# Crystals of space group F-43m: calculated product of resistivity and mean free path, density of states near the Fermi level and transverse speed of sound

For 7 crystals of space group F-43m, the table gives the product of resistivity and mean free path, density of states near the Fermi level and transverse speed of sound as we calculate them with PBEsol, using GPAW.

```
crystal   resistivity × mean free path (×10⁻¹⁶ Ω m²)  DOS within 0.2 eV of the Fermi level (states/eV per atom)  transverse speed of sound (km/s)
Li2AlRh                                         9.62                                                       0.33                              2.96
ZrTiIrMo                                        8.01                                                       0.84                              2.81
Li2AlAg                                         8.85                                                       0.32                              2.75
TiVIrMo                                        23.09                                                       0.39                              3.29
TiIrWMo                                        10.71                                                       0.75                              2.91
TiTaIrMo                                       18.83                                                       0.30                              2.97
TaNbW2                                          6.41                                                       0.66                              2.23
```

Crystals with a larger product of resistivity and mean free path mostly have a higher transverse speed of sound as well. Li2AlAg and ZrTiIrMo go against this tendency: Li2AlAg has the larger product of resistivity and mean free path (8.85 ×10⁻¹⁶ Ω m² against 8.01 ×10⁻¹⁶ Ω m²), yet its transverse speed of sound is lower, 2.75 km/s against 2.81 km/s. The transverse speed of sound ranges from 2.23 km/s for TaNbW2 to 3.29 km/s for TiVIrMo. The 4 crystals that contain molybdenum have a mean transverse speed of sound of 3.00 km/s, the others one of 2.65 km/s.